### Sheets that contain sulfur compared by interlayer binding energy, layer spacing and mean nearest-neighbour distance

For 9 sheets that contain sulfur, the interlayer binding energy, layer spacing and mean nearest-neighbour distance below were calculated with PET-OMat-S+D3(BJ) in UPET.

| crystal | form | binding energy of the two layers (J/m²) | layer spacing (Å) | mean nearest-neighbour distance (Å) |
|---|---|---|---|---|
| Bi2S3 | turned 180°, S over S | 0.17 | 10.13 | 2.777 |
| InS | turned 180°, S over S | 0.17 | 8.78 | 2.536 |
| GaInS2 | parallel, S over S | 0.19 | 8.52 | 2.446 |
| In2SeS | turned 180°, Se over In | 0.30 | 8.22 | 2.601 |
| MoTeS | turned 180°, Te over Mo | 0.61 | 6.42 | 2.515 |
| SiS2 | turned 180°, S over S | 0.21 | 6.41 | 2.302 |
| ZrS2 | turned 180°, S over S | 0.25 | 6.28 | 2.559 |
| HfSeS | turned 180°, Se over Hf | 0.36 | 6.02 | 2.583 |
| PtS2 | turned 180°, S over a deeper S | 0.47 | 5.08 | 2.388 |

The largest layer spacing belongs to Bi2S3, the smallest to PtS2. Where the layer spacing is larger, the interlayer binding energy is mostly lower. Compare In2SeS and SiS2: the layer spacing is 8.22 Å against 6.41 Å, the interlayer binding energy 0.30 J/m² against 0.21 J/m², so In2SeS combines a larger layer spacing with an interlayer binding energy that is higher. Another pair runs against the tendency: MoTeS has the larger layer spacing (6.42 Å, against 6.28 Å for ZrS2) but the higher interlayer binding energy (0.61 J/m², against 0.25 J/m²). Mean layer spacing: 8.51 Å for the 3 crystals that contain indium, 6.72 Å for the rest. The interlayer binding energy of MoTeS is 0.61 J/m², that of SiS2 0.21 J/m², although their layer spacing is nearly the same (6.42 Å against 6.41 Å).